Values of mean nearest-neighbour distance and maximum atomic spin moment for crystals of space group C2/m

We calculated the mean nearest-neighbour distance and maximum atomic spin moment of 7 crystals of space group C2/m with PW91, using SIESTA 5.4.2, and collected the results in this table.

```
crystal	mean nearest-neighbour distance (Å)	max. spin moment of an atom (μB)
AlRuSb2O6	1.978	0.44
Al2CoRh	2.525	0.88
BaMoAs2O8	1.853	1.38
Li2ZrNiO4	2.070	1.53
BaMoP2O8	1.701	1.64
Sr3CdFe2O6	2.136	3.10
Cr3S4	2.409	3.50
```

For this set, the maximum atomic spin moment and the mean nearest-neighbour distance look largely unrelated. At 3.50 μB, the maximum atomic spin moment of Cr3S4 is the largest maximum atomic spin moment here. The smallest maximum atomic spin moment is that of AlRuSb2O6, at 0.44 μB.